## How hafnium-doped crystals compare in distance to the site's neighbours and change in volume per atom

None of the numbers below were measured. The distance to the site's neighbours and change in volume per atom of these 9 hafnium-doped crystals were calculated with GFN1-xTB in tblite.

```
crystal	crystal structure	defect	mean distance to neighbours (Å)	change in volume (%)
InAs	zinc blende	Hf-doped, cell of 54 atoms	2.505	-0.2
TiN	rock salt	Hf-doped, cell of 32 atoms	2.141	0.2
ZrSe2	Pca2_1	Hf-doped, cell of 24 atoms	2.773	0.6
Nb	bcc	Hf-doped, cell of 32 atoms	3.016	1.1
TiVCN	R3m	Hf-doped, cell of 28 atoms	2.193	1.2
Ti8C5	R-3m	Hf-doped, cell of 26 atoms	2.307	1.3
W	bcc	Hf-doped, cell of 32 atoms	2.895	1.3
TiS2	Fd-3m	Hf-doped, cell of 48 atoms	2.491	1.3
TiSi3C4	P-4m2	Hf-doped, cell of 32 atoms	2.190	2.4
```

Hf-doped Nb has the largest distance to the site's neighbours in the table, at 3.016 Å, and Hf-doped TiN the smallest, at 2.141 Å. In this set, the change in volume per atom does not follow the distance to the site's neighbours in any obvious way.

Split the table in two. The 5 crystals that contain titanium average 2.264 Å in distance to the site's neighbours, the others 2.797 Å. Take Hf-doped TiVCN and Hf-doped TiSi3C4. Their distances to the site's neighbours are almost equal, at 2.193 Å and 2.190 Å, while their changes in volume per atom, at 1.2 % and 2.4 %, are clearly different.